All values in the table come from PBEsol calculations in SIESTA, and they cover the work function and density of states near the Fermi level of 17 films with (010) faces.

\begin{tabular}{lrrrr}
\hline
crystal & crystal structure & film & work function (eV) & DOS within 0.2 eV of the Fermi level (states/eV per atom) \\
\hline
CuAuSn8(010) & C222 & 5.8 Å & 3.78 & 0.43 \\
Zn2Al2Sn(010) & – & 14 Å, Sn at the surface & 3.86 & 0.32 \\
CoNiSiGe(010) & Pmc2\_1 & 11.6 Å & 4.05 & 0.38 \\
MgIn2(010) & C2/m & 10.8 Å & 3.76 & 0.43 \\
Al2CuAg2(010) & Immm & 7.8 Å & 4.18 & 0.39 \\
HfPtSi2(010) & Pmn2\_1 & 22.8 Å & 3.52 & 0.35 \\
Cu2GeSe3(010) & Imm2 & 5.8 Å & 5.01 & 0.25 \\
AgAu3(010) & C2/m & 8.6 Å & 4.62 & 0.26 \\
TiSi2(010) & Fddd & 10.2 Å & 4.50 & 0.56 \\
ZrTiN2(010) & C2/m & 9.3 Å & 2.47 & 0.32 \\
Ni3Pd(010) & P2\_1/m & 3.6 Å & 4.91 & 1.72 \\
ZrNi(010) & – & 10 Å, Zr at the surface & 3.04 & 0.92 \\
La2Al6AuPt(010) & Cm & 8.7 Å & 3.75 & 0.66 \\
CuRuBC(010) & Amm2 & 7.0 Å & 4.81 & 0.69 \\
VWSi3Ge(010) & Amm2 & 9.0 Å & 4.22 & 0.71 \\
Nb3CN2(010) & Amm2 & 18.3 Å & 3.89 & 0.45 \\
LiTi2O4(010) & Imm2 & 4.0 Å & 2.50 & 0.47 \\
\hline
\end{tabular}

Of all the crystals here, Cu2GeSe3(010) has the largest work function (5.01 eV) and ZrTiN2(010) the smallest (2.47 eV). As far as this table goes, knowing the work function tells you little about the density of states near the Fermi level.